Results for crystals that contain barium: net spin moment per atom and formation energy

The table below lists the net spin moment per atom and formation energy of 6 crystals that contain barium, all calculated with PBE+U in VASP.

```
crystal      structure  net moment per atom (μB)  formation energy (eV/atom)
CsBaFeO3          Cmce                     0.000                       -2.18
BaV3FeO10          P-1                     0.000                       -2.38
Ba2CrInO5         Ima2                     0.000                       -2.48
Ba3GdRhO6         R-3c                     0.636                       -2.86
Ba4Co3F14        P-62m                     0.143                       -3.38
Ba4Zr3MnO12     P4/mmm                     0.154                       -3.40
```

Crystals with a larger net spin moment per atom tend to have a lower formation energy, though not in every case. One exception is Ba3GdRhO6. Its net spin moment per atom is larger than that of Ba4Co3F14 (0.636 μB against 0.143 μB), yet its formation energy is higher (-2.86 eV/atom against -3.38 eV/atom).